Calculated mean nearest-neighbour distance, maximum zone-centre phonon frequency without LO shift and minimum optical phonon frequency of crystals that contain tantalum

I used the unnamed code with PBEsol to calculate the mean nearest-neighbour distance, maximum zone-centre phonon frequency without LO shift and minimum optical phonon frequency of 16 crystals that contain tantalum. The table collects the results.

| crystal | structure | mean nearest-neighbour distance (Å) | max. phonon at Γ, no LO shift (cm⁻¹) | min. optical phonon at Γ (cm⁻¹) |
|---|---|---|---|---|
| LuMg2TaO6 | P4/mmm | 2.11 | 846 | -324.2 |
| Ca2LaTaO6 | Pmm2 | 2.05 | 811 | -145.3 |
| LiTaF3 | P6_3/mmc | 1.87 | 561 | -123.9 |
| TaZn2N3 | C2/m | 2.12 | 691 | -69.8 |
| TaCo2 | cubic Laves | 2.48 | 375 | -66.6 |
| TaNbP2 | Pmma | 2.52 | 398 | -43.0 |
| TaRu3Si2 | P4/mmm | 2.53 | 419 | 42.3 |
| TaNbRu3W | P4mm | 2.68 | 201 | 62.1 |
| TiTaSi2C4 | P3m1 | 1.94 | 822 | 71.3 |
| RbLiTaNbO6 | R3m | 2.00 | 904 | 72.4 |
| TaWMoP3 | Amm2 | 2.46 | 433 | 86.5 |
| TaZn2 | cubic Laves | 2.62 | 343 | 100.1 |
| TaNbC2 | Pmma | 2.22 | 749 | 117.5 |
| HfTaVC3 | Imm2 | 2.17 | 706 | 147.6 |
| TaNbN2 | Cmc2_1 | 2.21 | 584 | 187.1 |
| TaC | WC type | 2.26 | 524 | 506.6 |

The mean nearest-neighbour distance and the maximum zone-centre phonon frequency without LO shift tend to move in opposite directions, with some exceptions. The tendency does not hold for LuMg2TaO6 and LiTaF3. The mean nearest-neighbour distance of LuMg2TaO6 is larger (2.11 Å against 1.87 Å), but its maximum zone-centre phonon frequency without LO shift (846 cm⁻¹) is higher than that of LiTaF3 (561 cm⁻¹). The tendency likewise fails for TaRu3Si2 and TaCo2. With 2.53 Å, TaRu3Si2 has the larger mean nearest-neighbour distance of the two (TaCo2: 2.48 Å), and still its maximum zone-centre phonon frequency without LO shift of 419 cm⁻¹ is higher than the 375 cm⁻¹ of TaCo2. In this table the largest mean nearest-neighbour distance belongs to TaNbRu3W, with 2.68 Å, and the smallest mean nearest-neighbour distance to LiTaF3, with 1.87 Å.

Where the table gives a phonon frequency below zero, the frequency is in fact imaginary. I take this to mean that the structure is not stable in this form.